**Ionisation energy, electron affinity and band gap of films that contain oxygen from calculation**

The ionisation energy, electron affinity and band gap shown in the table for 11 films that contain oxygen are not measured but computed, using PBE as implemented in GPAW.

```
crystal	crystal structure	film	ionisation energy (eV)	electron affinity (eV)	band gap (eV)
Cu2O(111)	Pn-3m	12.5 Å	4.781	4.35	0.435
Ag2CO3(001)	P2_1/m	15.0 Å	6.072	5.29	0.786
In2O3(0001)	–	10 Å, In at the surface	6.514	5.15	1.365
Si5Te2O8(001)	–	9 Å, Te at the surface	5.645	4.10	1.546
Mg4CdO5(010)	Immm	4.4 Å	5.122	2.99	2.130
Mg3ZnO4(110)	P4/mmm	4.3 Å	4.933	2.66	2.271
TiO2(010)	Pbca	13.9 Å	7.748	5.47	2.280
TiSiO4(110)	I4_1md	8.8 Å	7.750	5.42	2.327
MgTa2O6(001)	P4_2/mnm	18.5 Å	7.481	4.71	2.771
HfO2(001)	rutile	8.1 Å	5.206	2.02	3.186
Sc2TiSiO7(010)	Cm	8.8 Å	6.382	2.55	3.836
```

Of all the crystals in the table, TiSiO4(110) has the highest ionisation energy, at 7.750 eV, whereas Cu2O(111) has the lowest ionisation energy, at 4.781 eV. The table suggests that the ionisation energy follows the electron affinity in the same direction, so that a larger electron affinity generally goes along with a higher ionisation energy. A counterexample is provided by Cu2O(111), whose electron affinity of 4.35 eV is larger than the 2.55 eV of Sc2TiSiO7(010), while its ionisation energy (4.781 eV) is nevertheless lower than the 6.382 eV of Sc2TiSiO7(010).